Calculated minimum direct gaps of crystals of space group P4mm

For 8 crystals of space group P4mm we tabulate the minimum direct gaps. These are computed results, obtained with HSE06@PBE using GPAW. Before these calculations, the structures were relaxed using PBE, which is not the method used for the values here. The mean atomic mass is simply read off from the formula of each crystal, not obtained from the calculations.

```
crystal     mean atomic mass (u)  minimum direct gap (eV)
Rb2Mg2BiSb                    92                      1.3
Cs2Mg2BiSb                   108                      1.3
K2Mg2BiSb                     76                      1.4
Li2Be2GeS                     23                      1.5
NaAgHI                        65                      2.3
K2TaNbO6                      45                      4.3
KNbO3                         36                      4.3
CaZrO3                        36                      5.6
```

Of the crystals in the table, 3 contain oxygen. Their minimum direct gap averages 4.7 eV, against 1.6 eV for the others. As a general trend, a crystal with a higher mean atomic mass tends to have a smaller minimum direct gap. The trend does not hold for K2TaNbO6 and Li2Be2GeS. Although the mean atomic mass of K2TaNbO6 is higher (45 u against 23 u), its minimum direct gap of 4.3 eV is larger than the 1.5 eV of Li2Be2GeS.